### Films that contain indium compared by density of states near the Fermi level and surface energy

Below are 6 films that contain indium with their density of states near the Fermi level and surface energy, all calculated with PBEsol using FLEUR MaX-R8.1.

```
crystal	crystal structure	film	DOS within 0.2 eV of the Fermi level (states/eV per atom)	surface energy (J/m²)
InN(110)	rock salt	11.5 Å	0.171	1.7
InAg2Sn(010)	P2_1/m	9.8 Å	0.387	0.6
In2Cd(001)	C2/m	22.8 Å	0.439	0.4
In3Ni2(0001)	P-3m1	10.6 Å	0.464	1.2
ScIn3(111)	Cu3Au type	10.3 Å	0.546	0.7
ZrHfIn2(010)	P2_1/m	6.1 Å	0.970	1.5
```

Across this table, surface energy and density of states near the Fermi level vary without a clear connection. Of these, InN(110) has the highest surface energy (1.7 J/m²) and In2Cd(001) the lowest surface energy (0.4 J/m²).